PBE calculations with VASP were performed for 6 crystals of space group F-43m that contain bromine, and the resulting band gap and lattice parameter a are given in the table.

| crystal | band gap (eV) | a (Å) |
|---|---|---|
| CsRbSnBr6 | 1.384 | 11.126 |
| MoBrO | 0.000 | 10.271 |
| CsRbCaZnBr6 | 2.535 | 11.083 |
| CsRbTeBr6 | 2.107 | 11.211 |
| MoTeBr | 0.406 | 10.731 |
| MoSBr | 0.778 | 10.065 |

The lattice parameters a range from 10.065 Å for MoSBr to 11.211 Å for CsRbTeBr6. Crystals with a larger lattice parameter a tend to show a larger band gap as well. This tendency is not followed by CsRbSnBr6 and CsRbCaZnBr6. Although the lattice parameter a of CsRbSnBr6 is larger (11.126 Å against 11.083 Å), its band gap of 1.384 eV is smaller than the 2.535 eV of CsRbCaZnBr6.